## Crystals that contain carbon and their calculated mean nearest-neighbour distance, density and formation energy

I ran PBEsol calculations in VASP for 13 crystals that contain carbon, and the table gives the resulting mean nearest-neighbour distance, density and formation energy. The mean atomic mass follows from the formula alone and was not calculated.

\begin{tabular}{lrrrrr}
\hline
crystal & structure & mean nearest-neighbour distance (Å) & mean atomic mass (u) & density (g/cm³) & formation energy (eV/atom) \\
\hline
Ca3Hf3Sn2C2 & P-4m2 & 2.478 & 91.7 & 7.6 & -0.3803 \\
Si8Pb5C & R3m & 2.495 & 90.9 & 6.9 & 0.4419 \\
LuIn3C3 & P6\_3/mmc & 2.290 & 79.4 & 8.4 & 0.4935 \\
ZrTa2Mo3C6 & P2/m & 2.176 & 67.8 & 10.4 & -0.3416 \\
Zr2TaC3 & I4/mmm & 2.253 & 66.6 & 9.2 & -0.8601 \\
Zr3HfC4 & Cmmm & 2.322 & 62.5 & 8.2 & -0.9564 \\
Mn3SnC & Pm-3m & 2.080 & 59.1 & 8.7 & -0.1165 \\
V2GeC & P6\_3/mmc & 2.165 & 46.6 & 6.7 & -0.5810 \\
Si7Ge3PbC5 & Pm & 2.040 & 42.6 & 4.9 & 0.2528 \\
Si3PbC4 & Amm2 & 1.925 & 42.4 & 5.8 & 0.3307 \\
VCrCN & Cm & 2.004 & 32.2 & 6.3 & -0.5281 \\
Si2GeC3 & Cm & 1.734 & 27.5 & 3.6 & 0.6213 \\
Si8GeC7 & Pm & 1.913 & 23.8 & 3.5 & -0.0292 \\
\hline
\end{tabular}

- Of the crystals listed, ZrTa2Mo3C6 has the highest density, at 10.4 g/cm³, while Si8GeC7 has the lowest, at 3.5 g/cm³.
- As a rule, though not without exceptions, a higher mean atomic mass goes together with a higher density in this table.
- Compare Ca3Hf3Sn2C2 with Zr2TaC3. The mean atomic mass is 91.7 u for Ca3Hf3Sn2C2 and 66.6 u for Zr2TaC3, so it is higher for Ca3Hf3Sn2C2, yet the density of Ca3Hf3Sn2C2, 7.6 g/cm³, is lower than the 9.2 g/cm³ of Zr2TaC3.
- The lower density of Ca3Hf3Sn2C2 follows entirely from the space its atoms occupy. Its volume per atom is 20.104 Å³, against 12.075 Å³ for Zr2TaC3, and this more than compensates for the higher mean atomic mass, density being mean atomic mass divided by volume per atom.
- Likewise, Si8Pb5C has a higher mean atomic mass than Mn3SnC (90.9 u compared with 59.1 u), while the density of Si8Pb5C, 6.9 g/cm³, is lower than the 8.7 g/cm³ found for Mn3SnC.
- The comparison is explained by the volumes per atom. Those of Si8Pb5C and Mn3SnC are 21.923 Å³ and 11.342 Å³, respectively, so the greater room taken by the atoms of Si8Pb5C gives it the lower density even though they are heavier, density being mass per atom over volume per atom.
- Of the crystals listed, 4 contain germanium. Their mean density is 4.7 g/cm³, while the others have a mean of 7.9 g/cm³.